I ran PBE calculations in GPAW for 7 point defects in crystals that contain oxygen, and the table collects the resulting gap between filled and empty levels and defect formation energy.

| crystal | crystal structure | defect | gap between filled and empty levels (eV) | defect formation energy (eV) |
|---|---|---|---|---|
| Sr2TiO4 | Fmmm | Ti vacancy, −2% biaxial strain in the (110) plane, cell of 34 atoms | 0.000 | 14.5 |
| Cd2Sn3O8 | C2/m | Cd-on-Sn antisite (site 2 of 2), cell of 26 atoms | 0.000 | 4.9 |
| MgZn4O5 | Cm | O vacancy (site 2 of 5), cell of 29 atoms | 1.735 | 4.6 |
| MgZn3O4 | Pm-3m | Zn-on-Mg antisite, cell of 32 atoms | 0.993 | 2.9 |
| MgZn5O6 | P3m1 | O vacancy (site 3 of 6), cell of 35 atoms | 0.597 | 5.2 |
| MgZnO2 | P3m1 | Mg-on-Zn antisite, cell of 36 atoms | 1.911 | -2.4 |
| CdSnO3 | C2/m | Sn vacancy, cell of 29 atoms | 0.000 | 10.1 |

The Ti vacancy in Sr2TiO4 has the highest defect formation energy, at 14.5 eV, while the Mg-on-Zn antisite in MgZnO2 has the lowest, at -2.4 eV. On the whole, the defect formation energy goes down as the gap between filled and empty levels goes up: where the gap between filled and empty levels is larger, the defect formation energy is usually lower. An example that does not fit is the O vacancy in MgZn4O5 against the Zn-on-Mg antisite in MgZn3O4: 1.735 eV against 0.993 eV in gap between filled and empty levels, but 4.6 eV against 2.9 eV in defect formation energy, so the defect formation energy of the O vacancy in MgZn4O5 is higher. Splitting the table helps here: the 4 crystals that contain zinc average 2.6 eV in defect formation energy, the others 9.8 eV.